Values of formation energy, minimum direct gap and effective electron mass were calculated for 11 crystals that contain oxygen using PBE in VASP and are tabulated here. The mean atomic mass is not a calculated result but follows directly from the formula.

| crystal | mean atomic mass (u) | formation energy (eV/atom) | minimum direct gap (eV) | electron mass (mₑ) |
|---|---|---|---|---|
| Li2NbOF5 (P3_1) | 24.2 | -3.024 | 4.249 | 8.890 |
| LaMg2NbO6 (C2/m) | 37.6 | -2.800 | 3.135 | 0.718 |
| SrSnBi2O6 (R32) | 72.0 | -1.481 | 0.685 | 0.628 |
| Ca2Sc2O5 (Ima2) | 27.8 | -3.227 | 3.634 | 0.608 |
| NbPb2BiO6 (Pmm2) | 81.2 | -1.675 | 1.927 | 0.572 |
| Mg3GeO4 (Cmmm) | 26.2 | -2.128 | 2.265 | 0.569 |
| Al2O3 (Pnnm) | 20.4 | -2.944 | 3.396 | 0.445 |
| CsKSnH6O6 (R3) | 26.2 | -1.326 | 3.459 | 0.436 |
| Na2SeO (P31m) | 35.2 | -0.971 | 1.179 | 0.411 |
| Ga2SiO5 (Pnma) | 30.9 | -2.178 | 3.206 | 0.338 |
| GeO2 (P6_3/mmc) | 34.9 | -1.490 | 2.575 | 0.314 |

The minimum direct gap ranges from 0.685 eV for SrSnBi2O6 to 4.249 eV for Li2NbOF5. Crystals with a larger minimum direct gap tend to have a lower mean atomic mass, though not without exception. Compare Ga2SiO5 and Mg3GeO4: the minimum direct gap is 3.206 eV for Ga2SiO5 and 2.265 eV for Mg3GeO4, so Ga2SiO5 has the larger minimum direct gap. Its mean atomic mass is nevertheless higher, at 30.9 u against 26.2 u.